Minimum direct gaps in a set of crystals of space group P-3m1

This table presents the minimum direct gaps of 6 crystals of space group P-3m1. The values were computed with G0W0@PBE using VASP. The atomic positions and cell shapes had been optimized beforehand with r2SCAN+rVV10. The mean atomic mass given in the table is derived from the composition rather than from the calculations.

\begin{tabular}{lrr}
\hline
crystal & mean atomic mass (u) & minimum direct gap (eV) \\
\hline
MgH2O2 & 11.66 & 7.59 \\
HC & 6.51 & 5.58 \\
CdH2O2 & 29.28 & 3.89 \\
SiH & 14.55 & 3.19 \\
GeH & 36.82 & 1.97 \\
Ge2Bi2Te5 & 133.47 & 0.89 \\
\hline
\end{tabular}

As a rule, those crystals whose minimum direct gap is larger have a mean atomic mass that is lower. Not every crystal fits. MgH2O2 has a larger minimum direct gap than HC (7.59 eV against 5.58 eV), but a higher mean atomic mass (11.66 u against 6.51 u).